# Effective hole mass and formation energy of crystals of space group P3m1

We have now calculated the effective hole mass and formation energy for 11 crystals of space group P3m1, using SCAN in VASP, and the results are collected in the table.

\begin{tabular}{lrr}
\hline
crystal & hole mass (mₑ) & formation energy (eV/atom) \\
\hline
AlGa2As2P & 0.17 & -0.488 \\
Pb4Te3Se & 0.56 & -0.300 \\
GaB2PN2 & 0.37 & -0.471 \\
InB2PN2 & 0.33 & -0.175 \\
La2YAlO6 & 3.66 & -3.408 \\
La2HSeSF & 1.40 & -2.606 \\
Zr2Si3C5 & 0.47 & -0.153 \\
Ga2BSbAs2 & 0.14 & -0.091 \\
In3BN4 & 0.17 & 0.089 \\
YAlO3 & 1.32 & -3.363 \\
LuYO3 & 0.93 & -3.876 \\
\hline
\end{tabular}

Where the effective hole mass is larger, the formation energy is usually lower. Zr2Si3C5 and AlGa2As2P go against this. The effective hole mass of Zr2Si3C5 is larger (0.47 mₑ versus 0.17 mₑ), but its formation energy, −0.153 eV/atom, is higher than the −0.488 eV/atom of AlGa2As2P. The 3 crystals that contain yttrium have a mean formation energy of −3.549 eV/atom, compared with −0.524 eV/atom for the rest. Of the crystals in the table, In3BN4 has the highest formation energy, at 0.089 eV/atom, and LuYO3 the lowest, at −3.876 eV/atom.